Crystals that contain lithium: minimum direct gaps

This table covers 9 crystals that contain lithium. The columns give minimum direct gaps, calculated with PBEsol in GPAW 26.7.0. The mean atomic mass is not a calculated result. It follows from the formula.

| crystal | minimum direct gap (eV) | mean atomic mass (u) |
|---|---|---|
| Li2SnTe3 (Imm2) | 0.5 | 85.90 |
| Li2As2C (I4/mmm) | 0.7 | 35.15 |
| LiTlSe2 (I-42d) | 0.9 | 92.32 |
| K3LiGe4 (Pnma) | 1.1 | 51.84 |
| LiV2HO6 (R3) | 2.1 | 20.58 |
| Li7SbO6 (R3) | 3.7 | 19.02 |
| Li6ICl5 (Cmmm) | 5.5 | 28.82 |
| Li2Si2O5 (Ccc2) | 5.5 | 16.67 |
| LiHF2 (R-3m) | 8.3 | 11.49 |

- LiHF2 has the largest minimum direct gap in the table, 8.3 eV. The smallest minimum direct gap belongs to Li2SnTe3, with 0.5 eV.
- Crystals with a higher mean atomic mass mostly have a smaller minimum direct gap.
- Li6ICl5 does not follow this. Its mean atomic mass is higher than that of Li7SbO6, 28.82 u against 19.02 u. Yet its minimum direct gap is larger: 5.5 eV against 3.7 eV.